## Lattice parameter c and volume per atom across crystals of the NiAs type

For 16 crystals of the NiAs type we calculated the lattice parameter c and volume per atom with optB86b-vdW in VASP 6.6.1, and the results are gathered in the table below.

| crystal | c (Å) | volume per atom (Å³) |
|---|---|---|
| SiC | 4.75 | 8.468 |
| NiSn | 5.07 | 17.161 |
| BeS | 5.26 | 12.371 |
| PdSi | 5.43 | 15.719 |
| ZrN | 5.48 | 11.990 |
| NbN | 5.56 | 10.607 |
| AuSn | 5.62 | 23.167 |
| WN | 5.80 | 10.106 |
| TiAs | 6.08 | 17.533 |
| InSn | 6.55 | 29.203 |
| SiSn | 7.04 | 22.619 |
| InS | 7.06 | 22.573 |
| SiPb | 7.50 | 25.110 |
| ThBi | 7.91 | 34.505 |
| ZrTe | 7.93 | 23.734 |
| TaSi | 8.00 | 15.912 |

The lattice parameter c ranges from 4.75 Å for SiC up to 8.00 Å for TaSi. There is a general tendency for the lattice parameter c to be larger in crystals whose volume per atom is larger, with some exceptions.

The tendency does not hold for NiSn and WN. Although the volume per atom of NiSn is larger (17.161 Å³ against 10.106 Å³), its lattice parameter c is smaller than that of WN (5.07 Å against 5.80 Å). A further exception is found in InSn and TaSi, where InSn has the larger volume per atom of the two (29.203 Å³ versus 15.912 Å³) while its lattice parameter c (6.55 Å) is smaller than that of TaSi (8.00 Å). PdSi and TaSi match closely in volume per atom (15.719 Å³ versus 15.912 Å³) but are well apart in lattice parameter c, where PdSi has 5.43 Å and TaSi has 8.00 Å.